## Point defects in crystals that contain mercury: calculated maximum shift of a host atom and defect formation energy

The table below lists the maximum shift of a host atom and defect formation energy of 9 point defects in crystals that contain mercury. I calculated all values with PBE in CP2K 2026.2.

```
crystal,crystal structure,defect,max. shift of a host atom (Å),defect formation energy (eV)
ZnHgS2,Cm,"S vacancy (next to 3 Hg and 1 Zn), +0.5% biaxial strain in the (10-10) plane, cell of 31 atoms",0.65,0.665
Cs2CdHgF6,Fm-3m,"Cs vacancy, cell of 29 atoms",0.13,5.639
LaHg,CsCl type,"La vacancy, cell of 31 atoms",0.18,0.434
CdHg2Te2Se,P3m1,"Cd vacancy, cell of 23 atoms",0.29,2.395
ZnHg2SeS2,P3m1,"Hg-on-Zn antisite, cell of 24 atoms",0.19,0.954
Hg3Te2S,P3m1,"Hg-on-S antisite, cell of 24 atoms",0.58,0.894
Cs2HgPdI6,I4/mmm,"Hg vacancy, cell of 39 atoms",0.54,1.190
Hg5Te2S3,R3m,"S vacancy (site 2 of 3), cell of 29 atoms",2.34,0.821
ZnCdHgTe3,Imm2,"Zn-on-Cd antisite, cell of 30 atoms",0.16,0.020
```

The defect formation energy ranges from 0.020 eV for the Zn-on-Cd antisite in ZnCdHgTe3 to 5.639 eV for the Cs vacancy in Cs2CdHgF6. Knowing the maximum shift of a host atom of a crystal in this table tells me little about its defect formation energy. Of the crystals in the table, 3 contain cadmium. Their mean defect formation energy is 2.685 eV, while the others average 0.826 eV.

The defects are neutral, and their energies are for atoms exchanged with the pure elements.